In the table below are the band gaps of 13 crystals of space group R-3m that contain sulfur. These values were not taken from elsewhere but calculated by us with LDA in FLEUR MaX-R8.1. We took the crystal structures as relaxed earlier with PBEsol. We list the mean atomic mass only for reference, since it follows from the chemical formula and not from the calculations.

```json
[
  {"crystal": "Pb5Se4S", "band gap (eV)": 0.1, "mean atomic mass (u)": 138.39},
  {"crystal": "Rh3Pb2S2", "band gap (eV)": 0.0, "mean atomic mass (u)": 112.46},
  {"crystal": "Co3Pb2S2", "band gap (eV)": 0.0, "mean atomic mass (u)": 93.62},
  {"crystal": "RbBiS2", "band gap (eV)": 1.3, "mean atomic mass (u)": 89.64},
  {"crystal": "KPt2S3", "band gap (eV)": 1.1, "mean atomic mass (u)": 87.57},
  {"crystal": "Sn2SeS", "band gap (eV)": 0.0, "mean atomic mass (u)": 87.11},
  {"crystal": "NaPt2S3", "band gap (eV)": 1.0, "mean atomic mass (u)": 84.89},
  {"crystal": "SrCd4S5", "band gap (eV)": 0.6, "mean atomic mass (u)": 69.76},
  {"crystal": "Ni3Sn2S2", "band gap (eV)": 0.0, "mean atomic mass (u)": 68.23},
  {"crystal": "NaLuS2", "band gap (eV)": 2.0, "mean atomic mass (u)": 65.52},
  {"crystal": "NaLaS2", "band gap (eV)": 2.4, "mean atomic mass (u)": 56.51},
  {"crystal": "NaYS2", "band gap (eV)": 2.1, "mean atomic mass (u)": 44.00},
  {"crystal": "CaMgS2", "band gap (eV)": 2.5, "mean atomic mass (u)": 32.13}
]
```

The band gap of KPt2S3 and of Sn2SeS differs clearly (1.1 eV and 0.0 eV) even though their mean atomic mass is nearly identical (87.57 u and 87.11 u). The table suggests that a higher mean atomic mass goes, more often than not, with a smaller band gap. This tendency does not hold everywhere. RbBiS2 has a higher mean atomic mass than Ni3Sn2S2 (89.64 u against 68.23 u), yet its band gap of 1.3 eV is larger than the 0.0 eV of Ni3Sn2S2. The mean band gap of the 3 crystals that contain lead is 0.0 eV. The crystals that remain have a mean band gap of 1.3 eV.